Below are 11 crystals of three elements with their minimum direct gap and effective hole mass, all computed at the LDA level using GPAW 26.7.0 with local orbitals. The structures had been relaxed beforehand with r2SCAN+rVV10.

```
crystal    structure  minimum direct gap (eV)  hole mass (mₑ)
Ge4Se3S           Pm                      0.9             1.4
WMoO6             Pm                      2.2             1.7
Sc2Ge2Se5      P-3m1                      0.7             1.0
CdSnO2        P4/nmm                      1.2             0.7
Ge4Te3Se          Pm                      0.5             0.2
Ge2Bi2Se5      P-3m1                      0.4             0.2
SnPS3            R-3                      1.6             0.6
Ge2TeSe       Pmc2_1                      0.7             0.4
B2PN            Amm2                      1.0             0.7
BePbS2         P-6m2                      1.1             1.1
In2Ge2S5       P-3m1                      0.7             0.6
```

Broadly, a larger effective hole mass goes with a larger minimum direct gap in this set. Ge4Se3S runs against this trend: its effective hole mass is larger than that of SnPS3 (1.4 mₑ against 0.6 mₑ), yet its minimum direct gap, at 0.9 eV, is smaller than the 1.6 eV of SnPS3.